Data on point defects in crystals that contain oxygen: maximum atomic spin moment and maximum gap near the Fermi level

Listed here are 9 point defects in crystals that contain oxygen with their maximum atomic spin moment and maximum gap near the Fermi level, all calculated with PW91 using GPAW 26.7.0. The geometries were taken from an earlier relaxation with PBE.

| crystal | crystal structure | defect | max. spin moment of an atom (μB) | max. gap near the Fermi level (eV) |
|---|---|---|---|---|
| Na5MnO4 | Pmn2_1 | 12.5% N | 3.334 | 0.35 |
| NiCO3 | R-3c | 16.7% N | 1.315 | 1.66 |
| ZrTiPb2O6 | Pmm2 | 25% Bi | 0.354 | 2.36 |
| Hf2SiSnO8 | I-4m2 | Hf vacancy (4-fold site), cell of 23 atoms | 0.320 | 2.70 |
| SiGeO4 | C222_1 | 12.5% N | 0.296 | 2.67 |
| AlGa3O6 | R3 | Al vacancy, cell of 39 atoms | 0.250 | 2.76 |
| Mg2TiO4 | spinel | Mg-on-Ti antisite, cell of 28 atoms | 0.236 | 3.74 |
| Li6Hf2O7 | C2/c | Y-doped, cell of 30 atoms | 0.146 | 4.28 |
| HfGeO4 | P6_3mc | Ga-doped, cell of 36 atoms | 0.097 | 4.37 |

There is a general tendency for a larger maximum gap near the Fermi level to be accompanied by a smaller maximum atomic spin moment. One departure from the tendency involves the Hf vacancy in Hf2SiSnO8 and SiGeO4 with 12.5% N. Although the Hf vacancy in Hf2SiSnO8 has the larger maximum gap near the Fermi level of the two, at 2.70 eV against 2.67 eV, its maximum atomic spin moment of 0.320 μB is larger than the 0.296 μB of SiGeO4 with 12.5% N.